Minimum direct gaps, calculated for crystals with the zinc-blende structure

For 11 crystals with the zinc-blende structure, minimum direct gaps were calculated with PBEsol+D3(BJ) in PySCF 2.15.1, and the table gives the results. Structures come from an earlier relaxation with PBEsol. The mean atomic mass is not a calculated result but follows from the formula.

```
crystal  mean atomic mass (u)  minimum direct gap (eV)
GaP                        50                     1.75
CdSe                       96                     0.44
ZnSe                       72                     1.13
ZnS                        49                     1.99
ZnO                        41                     0.48
GaAs                       72                     0.34
SiC                        20                     4.47
InP                        73                     0.56
BN                         12                     8.75
AlP                        29                     3.18
GaN                        42                     1.64
```

- Of all entries, BN has the largest minimum direct gap (8.75 eV) and GaAs the smallest (0.34 eV).
- Broadly, minimum direct gap falls as mean atomic mass rises.
- GaP and ZnO go against this tendency. The mean atomic mass of GaP is 50 u and that of ZnO is 41 u, but the minimum direct gap of GaP, 1.75 eV, is larger than that of ZnO, 0.48 eV.
- For ZnO 0.48 eV, ZnS 1.99 eV, ZnSe 1.13 eV, which differ only in one element from the same group, the minimum direct gap follows no single direction.